The values of Poisson's ratio and Debye temperature shown here for 11 crystals that contain sulfur come from PET-OMAD-S calculations carried out in UPET 0.3.1.

| crystal | structure | Poisson's ratio | elastic Debye temperature (K) |
|---|---|---|---|
| Ca4SO3 | Pm-3m | 0.21 | 586.12 |
| Ti5SeS3 | Cm | 0.26 | 449.42 |
| Zr2Hf2Si4SeS3 | I4mm | 0.24 | 449.29 |
| SiS2 | Cc | 0.22 | 325.38 |
| NaLuS2 | R-3m | 0.24 | 268.81 |
| AlGa3Te2S4 | Cm | 0.21 | 244.22 |
| PdSeS | P2_1/c | 0.28 | 220.85 |
| CdPbSeS | R3m | 0.32 | 211.09 |
| CdHgSeS | P3m1 | 0.38 | 163.87 |
| Pt2TeS | Fmmm | 0.41 | 163.82 |
| Li3NbTe2S2 | Cmm2 | 0.31 | 130.02 |

In this set, Li3NbTe2S2 has the lowest Debye temperature, at 130.02 K, and Ca4SO3 the highest Debye temperature, at 586.12 K. On the whole, crystals with a higher Poisson's ratio have a lower Debye temperature, though the trend is not strict. One exception is Ti5SeS3 against AlGa3Te2S4: Ti5SeS3 has the higher Poisson's ratio (0.26 against 0.21), yet its Debye temperature is higher, at 449.42 K compared with 244.22 K. Taking only the 3 crystals that contain tellurium, the mean Debye temperature is 179.35 K. For the others it is 334.35 K.